Computed values for films with (100) faces that contain oxygen: surface energy and band gap

The table covers 9 films with (100) faces that contain oxygen. Its columns give the surface energy and band gap, as calculated with PBEsol in VASP.

| crystal | crystal structure | film | surface energy (J/m²) | band gap (eV) |
|---|---|---|---|---|
| OsO2(100) | rutile | 6.7 Å | 2.05 | 0.000 |
| TaNO(100) | P2_1/c | 9.8 Å | 1.42 | 1.593 |
| Nd2CuO4(100) | I4/mmm | 3.9 Å | 1.09 | 0.000 |
| Ca4Bi2O(100) | I4/mmm | 9.4 Å | 0.86 | 0.239 |
| PbO2(100) | rutile | 7.5 Å | 0.83 | 0.541 |
| BaPbO3(100) | I4/mcm | 6.0 Å | 0.70 | 0.899 |
| VO2(100) | P4_2/mnm | 11.3 Å | 0.70 | 0.000 |
| VMnO4(100) | Cmmm | 6.3 Å | 0.66 | 0.000 |
| GeO2(100) | P4_32_12 | 7.5 Å | 0.43 | 2.463 |

In this table, the band gap and the surface energy show no clear relation.